**Computed formation energy and mean nearest-neighbour distance for crystals that contain tungsten**

Listed here are 11 crystals that contain tungsten with their formation energy and mean nearest-neighbour distance, calculated with r2SCAN+rVV10 in VASP 6.6.1. The column for mean atomic mass is derived from the formula alone.

| crystal | mean atomic mass (u) | formation energy (eV/atom) | mean nearest-neighbour distance (Å) |
|---|---|---|---|
| W2Si3Ge (Amm2) | 87.4 | -0.2051 | 2.60 |
| Ir3W (P6_3/mmc) | 190.1 | -0.3600 | 2.71 |
| WTeS (P-6m2) | 114.5 | -0.4314 | 2.57 |
| WSnTe4 (P3m1) | 135.5 | 0.0914 | 2.84 |
| W4TeSe3S4 (Pm) | 102.3 | -0.7162 | 2.46 |
| WTeSe (P6_3mc) | 130.1 | -0.3148 | 2.61 |
| W2TeS3 (P3m1) | 98.6 | -0.6912 | 2.47 |
| WMo3N2 (C2/m) | 83.3 | -0.3440 | 2.11 |
| WMoO6 (Pm) | 47.0 | -2.1853 | 1.78 |
| NbW3Se8 (Pmm2) | 106.3 | -0.6953 | 2.54 |
| NbW (Cmmm) | 138.4 | -0.0198 | 2.79 |

The mean nearest-neighbour distance tends to be larger in crystals whose mean atomic mass is higher. An exception is Ir3W. Its mean atomic mass is higher than that of WSnTe4 (190.1 u against 135.5 u), but its mean nearest-neighbour distance is smaller: 2.71 Å against 2.84 Å. W4TeSe3S4 and W2Si3Ge are also an exception. W4TeSe3S4 has the higher mean atomic mass (102.3 u against 87.4 u), yet its mean nearest-neighbour distance is smaller (2.46 Å against 2.60 Å). WSnTe4 has the largest mean nearest-neighbour distance, at 2.84 Å, and WMoO6 the smallest, at 1.78 Å.